### Minimum optical phonon frequency and bulk modulus in crystals of space group P-6m2 that contain sulfur, calculated values

Below are 8 crystals of space group P-6m2 that contain sulfur. For each, the table gives minimum optical phonon frequency and bulk modulus as calculated with PBE+D3(BJ) in the unnamed plane-wave code.

```
crystal	min. optical phonon at Γ (cm⁻¹)	bulk modulus (GPa)
CrMoS4	37.9	59
WMoTe2S2	30.2	57
ZrMoS4	26.2	52
HfMoS4	24.6	52
Al2SeS	24.5	32
ReMo3S8	24.0	56
Ga2SeS	20.4	33
In2SeS	18.9	28
```

Minimum optical phonon frequency ranges from 18.9 cm⁻¹ for In2SeS to 37.9 cm⁻¹ for CrMoS4. The minimum optical phonon frequency follows the bulk modulus in most cases. A higher bulk modulus tends to mean a higher minimum optical phonon frequency. An example that breaks the trend is ReMo3S8, whose bulk modulus of 56 GPa is higher than the 52 GPa of ZrMoS4, but whose minimum optical phonon frequency of 24.0 cm⁻¹ is lower than the 26.2 cm⁻¹ of ZrMoS4. Mean minimum optical phonon frequency: 21.3 cm⁻¹ for the 3 crystals that contain selenium, 28.6 cm⁻¹ for the rest.